### Crystals of space group R32: band gaps

We calculated the band gaps of 18 crystals of space group R32 with r2SCAN+rVV10, using VASP 6.6.1. The results are shown in the table below. The crystal structures used here were relaxed beforehand with a different method, PBE. The mean atomic mass is not a result of the calculations. It follows directly from the chemical formula.

```
crystal    mean atomic mass (u)  band gap (eV)
CO2                       14.67          6.402
CaHfAl2O6                 36.85          4.326
MgHfAl2O6                 35.28          4.263
Al3InO6                   29.18          4.159
GeO2                      34.88          3.764
BaHfAl2O6                 46.58          3.594
BaSc2HfO6                 50.17          3.304
HfAl2PbO6                 53.56          2.754
SnO2                      50.24          2.546
BaSc2TiO6                 37.11          2.279
Li2NbBiO6                 41.18          1.573
CeIn2PbO6                 67.30          0.737
CeAl2PbO6                 49.73          0.457
Ru11W                    107.97          0.000
TaRu11                   107.73          0.000
Ru11Mo                   100.64          0.000
NbRu11                   100.39          0.000
Ta3Nb3Pb2                154.50          0.000
```

It is instructive to compare BaSc2HfO6 with CeAl2PbO6. Their mean atomic mass is almost the same (50.17 u and 49.73 u), yet the band gap is 3.304 eV for BaSc2HfO6 and 0.457 eV for CeAl2PbO6. In this table, a higher mean atomic mass mostly comes with a smaller band gap. We should read this as a tendency, since not every pair of crystals follows it. We can see an exception when we compare BaSc2HfO6 with BaSc2TiO6. BaSc2HfO6 has the higher mean atomic mass (50.17 u against 37.11 u), and yet its band gap of 3.304 eV is larger than the 2.279 eV of BaSc2TiO6. On average, the band gap is 3.089 eV for the 13 crystals that contain oxygen and 0.000 eV for all the others.